# Band gap, volume per atom and density of crystals of space group P3m1 that contain sulfur

Below are calculated band gap, volume per atom and density for 18 crystals of space group P3m1 that contain sulfur. Method: r2SCAN+D3(BJ), program: the unnamed code. No calculation is behind the mean atomic mass. It is read off the formula. One caveat: these calculations say nothing about whether every crystal here can be made, and some are known only on paper.

<table>
<tr><th>crystal</th><th>band gap (eV)</th><th>volume per atom (Å³)</th><th>density (g/cm³)</th><th>mean atomic mass (u)</th></tr>
<tr><td>ZrSn2SeS5</td><td>1.003</td><td>23.4</td><td>4.5</td><td>63</td></tr>
<tr><td>NbMoSeS3</td><td>0.000</td><td>19.3</td><td>5.2</td><td>61</td></tr>
<tr><td>Al2Tl2Se3S</td><td>0.926</td><td>26.9</td><td>5.7</td><td>91</td></tr>
<tr><td>VW3Se2S6</td><td>0.000</td><td>18.4</td><td>7.1</td><td>79</td></tr>
<tr><td>VPtSe3S</td><td>0.000</td><td>20.1</td><td>7.1</td><td>86</td></tr>
<tr><td>In8Se5S3</td><td>0.961</td><td>28.4</td><td>5.1</td><td>88</td></tr>
<tr><td>Sn2Se3S</td><td>0.000</td><td>24.4</td><td>5.7</td><td>84</td></tr>
<tr><td>ScInS3</td><td>1.856</td><td>24.3</td><td>3.5</td><td>51</td></tr>
<tr><td>AlGaIn2Se3S</td><td>1.385</td><td>26.1</td><td>4.7</td><td>74</td></tr>
<tr><td>ReW2MoS8</td><td>0.000</td><td>17.9</td><td>7.0</td><td>76</td></tr>
<tr><td>SnSeS</td><td>1.239</td><td>24.6</td><td>5.2</td><td>77</td></tr>
<tr><td>Cd4Te2SeS</td><td>0.597</td><td>30.5</td><td>5.6</td><td>102</td></tr>
<tr><td>GeSeS</td><td>0.367</td><td>21.3</td><td>4.8</td><td>61</td></tr>
<tr><td>TaWMoS6</td><td>0.000</td><td>18.3</td><td>6.6</td><td>73</td></tr>
<tr><td>SiSeS</td><td>1.010</td><td>19.8</td><td>3.9</td><td>46</td></tr>
<tr><td>Zn4Cd4SeS7</td><td>1.754</td><td>22.5</td><td>4.7</td><td>63</td></tr>
<tr><td>Nb2W2Se7S</td><td>0.000</td><td>20.9</td><td>7.5</td><td>95</td></tr>
<tr><td>In2CS</td><td>0.000</td><td>20.7</td><td>5.5</td><td>68</td></tr>
</table>

Band gap and density tend to move in opposite directions here. The crystals with a larger band gap mostly show a lower density. This does not hold for Al2Tl2Se3S and NbMoSeS3, though: the band gap of Al2Tl2Se3S is larger (0.926 eV compared with 0.000 eV), yet its density is higher than that of NbMoSeS3 (5.7 g/cm³ compared with 5.2 g/cm³).

A further exception: SnSeS has a larger band gap than GeSeS (1.239 eV and 0.367 eV), and still its density of 5.2 g/cm³ is higher than the 4.8 g/cm³ of GeSeS. The series SiSeS 1.010 eV, GeSeS 0.367 eV, SnSeS 1.239 eV swaps one element for the next one down the group, but the band gap follows no steady trend.